Table of minimum direct gap, effective hole mass, formation energy and mean nearest-neighbour distance for crystals of space group P3m1

The table below gives the minimum direct gap, effective hole mass, formation energy and mean nearest-neighbour distance of 7 crystals of space group P3m1, as calculated with PBE+D3(BJ) in GPAW.

```
crystal     minimum direct gap (eV)  hole mass (mₑ)  formation energy (eV/atom)  mean nearest-neighbour distance (Å)
Al3Ga5Te8                      0.89           0.212                      -0.306                                2.577
Ga4Te3S                        0.49           0.291                      -0.373                                2.527
AlGa2InSe4                     0.88           0.283                      -0.553                                2.516
W4Se7S                         1.09           0.966                      -0.602                                2.514
SrGeCO                         1.45           1.978                      -0.768                                2.052
ZrSnS4                         1.52           0.808                      -1.119                                2.566
ZrHfSnS6                       1.51           0.697                      -1.316                                2.558
```

The formation energy ranges from -1.316 eV/atom for ZrHfSnS6 to -0.306 eV/atom for Al3Ga5Te8. A tendency can be seen for the formation energy to be lower where the minimum direct gap is larger. This does not hold for Al3Ga5Te8 and Ga4Te3S. The minimum direct gap of Al3Ga5Te8 is larger (0.89 eV against 0.49 eV), but its formation energy is higher, at -0.306 eV/atom against -0.373 eV/atom. The 3 crystals that contain gallium have a mean formation energy of -0.411 eV/atom, and the others one of -0.951 eV/atom.